Change in volume per atom, density of states near the Fermi level and substitution energy, point defects in crystals that contain indium

For 12 point defects in crystals that contain indium, change in volume per atom, density of states near the Fermi level and substitution energy as calculated with HSE06 using the unnamed plane-wave code.

```
crystal    crystal structure                      defect  change in volume (%)  DOS within 0.4 eV of the Fermi level (states/eV per atom)  substitution energy (eV)
InP                rock salt  Cl-doped, cell of 32 atoms                   1.2                                                       0.29                     −2.29
In3Pd2                 P-3m1  Ag-doped, cell of 30 atoms                   0.9                                                       0.22                      1.47
In8As5N3               I-4m2  Se-doped, cell of 32 atoms                   0.5                                                       0.07                     −0.93
In3Au4Sn3               P3m1  Ag-doped, cell of 30 atoms                   0.2                                                       0.32                      0.61
Zr3InN2             P6_3/mmc   O-doped, cell of 36 atoms                   0.0                                                       0.35                     −1.42
La2GaIn               P4/mmm  Cu-doped, cell of 32 atoms                  −0.1                                                       0.49                      0.98
InSb                    Cmcm   S-doped, cell of 24 atoms                  −0.6                                                       0.30                     −0.71
Nb3In                  Pm-3n  Ge-doped, cell of 32 atoms                  −1.0                                                       1.00                     −1.38
InRh               CsCl type  Ga-doped, cell of 32 atoms                  −1.0                                                       0.40                     −0.23
In                    I4/mmm  Li-doped, cell of 32 atoms                  −1.3                                                       0.39                     −0.50
In2Ag                 I4/mcm  Cu-doped, cell of 24 atoms                  −1.5                                                       0.34                      0.07
Ti3In               P6_3/mmc  Ga-doped, cell of 24 atoms                  −1.5                                                       0.65                     −0.65
```

On the whole, the higher the density of states near the Fermi level, the smaller the change in volume per atom. Against the trend, Cu-doped La2GaIn has a higher density of states near the Fermi level than Cu-doped In2Ag, 0.49 states/eV per atom against 0.34 states/eV per atom, while its change in volume per atom of −0.1 % is larger than the −1.5 % of Cu-doped In2Ag. Density of states near the Fermi level ranges from 0.07 states/eV per atom for Se-doped In8As5N3 to 1.00 states/eV per atom for Ge-doped Nb3In.

Neutral defects only, with energies taken relative to the pure elements as the source and sink of atoms.